Comparing mean nearest-neighbour distance, ionisation energy and band gap in films that contain selenium

What the table holds is the mean nearest-neighbour distance, ionisation energy and band gap of 10 films that contain selenium, and every value comes from an AM05 calculation run in SIESTA 5.4.2.

```
crystal              crystal structure                    film  mean nearest-neighbour distance (Å)  ionisation energy (eV)  band gap (eV)
Na4SeS(101)                     P4/mmm                   3.8 Å                                 2.84                   3.612           2.57
ZnCd2SeS2(11-20)                  P3m1                   8.3 Å                                 2.42                   5.837           1.98
SrMgTeSe(11-20)                    R3m                   8.7 Å                                 2.76                   4.355           1.93
Cd2SeS(11-20)                      R3m                   6.3 Å                                 2.53                   5.742           1.81
Zn5TeSe2S2(100)                  I-4m2                   8.1 Å                                 2.39                   5.171           1.81
CdHgTeSe(11-20)                    R3m                   4.5 Å                                 2.65                   5.283           1.80
Cd3TeSeS(010)                       Cm                   8.7 Å                                 2.58                   5.669           1.68
MgCd2HgSe4(010)                     Cm                  10.7 Å                                 2.61                   5.762           1.44
Cd3Hg3Te2Se4(11-20)                  –  7 Å, Se at the surface                                 2.71                   5.447           0.97
NaBiSeS(11-20)                     R3m                   6.1 Å                                 2.72                   4.410           0.69
```

Of all the crystals here, ZnCd2SeS2(11-20) gives the highest ionisation energy, 5.837 eV, and Na4SeS(101) the lowest ionisation energy, 3.612 eV. Most of the time, the crystal with the larger mean nearest-neighbour distance is the one with the lower ionisation energy. Take MgCd2HgSe4(010) and Zn5TeSe2S2(100), though. The mean nearest-neighbour distance of MgCd2HgSe4(010) is larger, 2.61 Å to 2.39 Å, but its ionisation energy, at 5.762 eV, is higher than the 5.171 eV of Zn5TeSe2S2(100). If we take just the 6 crystals that contain cadmium, their ionisation energy averages 5.623 eV, against 4.387 eV for the other crystals.